# Density of states near the Fermi level and work function for a set of films with (100) faces

Listed here are the density of states near the Fermi level and work function of 7 films with (100) faces. All values were obtained from PBEsol calculations run in CP2K. Structural relaxation was done separately with LDA, and the relaxed structures were used as input.

```
crystal	crystal structure	film	DOS within 0.2 eV of the Fermi level (states/eV per atom)	work function (eV)
NbAs2(100)	C2/m	4.0 Å	0.70	4.982
TiSi(100)	Cmmm	5.4 Å	0.89	4.070
Ni4Si2GeSn(100)	–	9 Å, Sn at the surface	0.34	4.397
ZrHfC(100)	Pmn2_1	8.3 Å	0.64	3.195
Ni4PdSi2Ge(100)	–	9 Å, Pd at the surface	0.49	4.941
Ni4PtSi2Ge(100)	–	9 Å, Pt at the surface	0.48	5.162
Ni2SiGe(100)	–	9 Å, Ge at the surface	0.35	4.742
```

Of all entries, Ni4PtSi2Ge(100) has the largest work function, at 5.162 eV, while ZrHfC(100) has the smallest work function, at 3.195 eV. No consistent tendency linking work function to density of states near the Fermi level can be made out from these data. The mean work function is 4.811 eV for the 4 crystals that contain germanium and 4.082 eV for all others in the table.